# The density of states near the Fermi level and defect formation energy of point defects in crystals that contain hafnium from calculations

We use CP2K 2026.2 with PBE to calculate the density of states near the Fermi level and defect formation energy of 15 point defects in crystals that contain hafnium. The table shows the results.

```
crystal     crystal structure                                               defect  DOS within 0.4 eV of the Fermi level (states/eV per atom)  defect formation energy (eV)
Hf4C3N                   R-3m      N-on-C antisite (site 2 of 2), cell of 32 atoms                                                        0.2                         -1.88
ZrHf3CN3                  R3m           Hf vacancy (site 2 of 3), cell of 31 atoms                                                        0.2                          2.43
Hf5CN4                   R-3m           Hf vacancy (site 3 of 3), cell of 29 atoms                                                        0.2                          4.83
HfTa4C5                  Immm           Ta vacancy (site 1 of 2), cell of 29 atoms                                                        0.3                          4.70
HfTaC2                   R-3m                  Ta-on-Hf antisite, cell of 32 atoms                                                        0.3                          0.73
Zr2HfN3                 P-3m1    Hf-on-Zr antisite (site 2 of 2), cell of 36 atoms                                                        0.3                         -0.21
Zr4HfCN4                   Cm                     C interstitial, cell of 31 atoms                                                        0.3                          4.45
Hf4Al2CN                P-3m1                    C-on-N antisite, cell of 32 atoms                                                        0.3                          1.25
Zr2Hf3N5                 C2/m  N vacancy (next to 3 Hf and 3 Zr), cell of 29 atoms                                                        0.3                          3.46
HfTi3CN3               P4/mmm                  Ti-on-Hf antisite, cell of 32 atoms                                                        0.4                          0.03
Zr2HfTiSi8                 Cm    Ti-on-Si antisite (site 3 of 6), cell of 24 atoms                                                        0.4                          1.35
Hf2InC               P6_3/mmc                  Hf-on-In antisite, cell of 32 atoms                                                        0.4                          1.58
HfTiN                  Pmn2_1                  Hf-on-Ti antisite, cell of 24 atoms                                                        0.5                          0.07
Hf10CuSn7               P-31m   Sn-on-Hf antisite (14-fold site), cell of 36 atoms                                                        0.5                          1.45
HfIrRu2O8                Pmmm  O vacancy (next to 2 Hf and 1 Ir), cell of 23 atoms                                                        0.6                          4.25
```

The defect formation energy does not follow the density of states near the Fermi level in any clear way here. The defect formation energy ranges from -1.88 eV for the N-on-C antisite in Hf4C3N up to 4.83 eV for the Hf vacancy in Hf5CN4.